The table gives the substitution energy and change in volume per atom of 8 point defects in crystals that contain selenium, all of which I computed at the rVV10 level using the unnamed code.

| crystal | crystal structure | defect | substitution energy (eV) | change in volume (%) |
|---|---|---|---|---|
| MoSe2 | P6_3/mmc | Cu-doped, cell of 24 atoms | 3.95 | 0.92 |
| Al4Se3S | P3m1 | Ge-doped, cell of 32 atoms | 1.77 | 0.29 |
| NbSe2 | P6_3/mmc | Sb-doped, cell of 54 atoms | 1.72 | 0.17 |
| Ge3SnSe3S | Pm | As-doped, cell of 32 atoms | 1.36 | -0.71 |
| TaSe2 | P-6m2 | P-doped, cell of 36 atoms | 1.18 | -0.47 |
| SbAsSe3 | Pnma | Si-doped, cell of 40 atoms | 0.81 | -0.64 |
| GeSnSeS | Pm | In-doped, cell of 32 atoms | 0.07 | 0.30 |
| AuSe | C2/m | Br-doped, cell of 24 atoms | 0.02 | 1.14 |

No consistent trend links the change in volume per atom to the substitution energy among these crystals. Br-doped AuSe shows the largest change in volume per atom in the table, 1.14 %, while As-doped Ge3SnSe3S shows the smallest, -0.71 %.